## Computed volume per atom and density: crystals of two elements

The table lists volume per atom and density for 8 crystals of two elements, calculated with SevenNet-0+D3(BJ) in SevenNet. The column of mean atomic mass needs no calculation, since the formula fixes it.

| crystal | structure | volume per atom (Å³) | density (g/cm³) | mean atomic mass (u) |
|---|---|---|---|---|
| BN | wurtzite | 5.88 | 3.502 | 12 |
| ZrO2 | fluorite | 11.19 | 6.097 | 41 |
| V2O5 | Pmmn | 13.18 | 3.274 | 26 |
| SiO2 | P6_322 | 15.68 | 2.121 | 20 |
| Sc2S3 | C2/m | 20.39 | 3.031 | 37 |
| Sb2Se3 | Pnnm | 25.81 | 6.182 | 96 |
| ZnI2 | P4_2/nmc | 35.54 | 4.971 | 106 |
| GeBr4 | P-43m | 37.50 | 3.474 | 78 |

A larger volume per atom mostly goes with a higher mean atomic mass. One case against the tendency is SiO2 versus ZrO2: volume per atom 15.68 Å³ against 11.19 Å³, but mean atomic mass 20 u against 41 u, so the mean atomic mass of SiO2 is lower. The 3 crystals that contain oxygen have a mean volume per atom of 13.35 Å³, the others one of 25.02 Å³.